For 13 crystals that contain palladium, the formation energy and density were calculated with LDA, using the unnamed plane-wave code, and are listed in the table. The column for mean atomic mass needs no calculation, since the formula determines it.

```
crystal	structure	formation energy (eV/atom)	mean atomic mass (u)	density (g/cm³)
Co3PdSi4	R3	-0.6347	49.4	7.4
Co2PdIrSi8	P2/m	-0.5269	53.4	6.5
Fe5Co4Pd	P4/mmm	0.0358	62.1	9.4
CoPdIr2Si8	Cmmm	-0.5204	64.5	7.5
Pd4PtRuSi6	I-42m	-0.2264	74.2	8.1
NiPdGe2	Pmc2_1	-0.4401	77.6	9.1
NiCu7Ag2Pd2	Pmm2	0.0082	77.7	10.5
Pd2As3P	P1	-0.3306	78.1	7.2
Pd2SiGe	Cm	-0.5699	78.4	8.8
ZnPd3	P6_3/mmc	-0.2995	96.2	11.5
Pd2Te2SeS	P3m1	-0.3672	96.5	8.0
ZnHgPd6	P-6m2	-0.2082	113.1	12.9
HgPd3	P6_3/mmc	-0.1560	130.0	14.2
```

On the whole, the density and the formation energy rise together: a higher density mostly goes with a higher formation energy. Compare Pd2SiGe with Pd2As3P: the density is 8.8 g/cm³ for Pd2SiGe and 7.2 g/cm³ for Pd2As3P, so Pd2SiGe has the higher density. Its formation energy, however, is lower, −0.5699 eV/atom against −0.3306 eV/atom.